### A computational survey of effective hole masses in crystals with the wurtzite structure

The following table summarizes calculated effective hole masses for 14 crystals with the wurtzite structure. The calculations employed LDA as implemented in FLEUR. The crystal structures were relaxed beforehand with PBEsol. Unlike the other columns, the mean atomic mass is determined by the formula alone and not by the calculations.

| crystal | mean atomic mass (u) | hole mass (mₑ) |
|---|---|---|
| CdSe | 96 | 0.13 |
| CdTe | 120 | 0.14 |
| ZnTe | 96 | 0.21 |
| CdS | 72 | 0.28 |
| BAs | 43 | 0.30 |
| BP | 21 | 0.37 |
| ZnS | 49 | 0.41 |
| GaN | 42 | 0.42 |
| AlP | 29 | 0.43 |
| AgCl | 72 | 0.67 |
| BN | 12 | 0.70 |
| CuCl | 49 | 0.73 |
| MgO | 20 | 0.97 |
| LiCl | 21 | 1.26 |

Of all entries, LiCl shows the largest effective hole mass, 1.26 mₑ, whereas the effective hole mass of CdSe, 0.13 mₑ, is the smallest. In general, the mean atomic mass is lower where the effective hole mass is larger, although the relation is not strict.

This tendency is not without exceptions. Although CuCl has the larger effective hole mass (0.73 mₑ against 0.37 mₑ for BP), its mean atomic mass of 49 u is higher than that of BP, 21 u. The 3 crystals that contain chlorine have a mean effective hole mass of 0.89 mₑ, compared with 0.40 mₑ for the remaining entries. Along CdS 0.28 mₑ, CdSe 0.13 mₑ, CdTe 0.14 mₑ, the effective hole mass changes direction as the varied element moves down the group.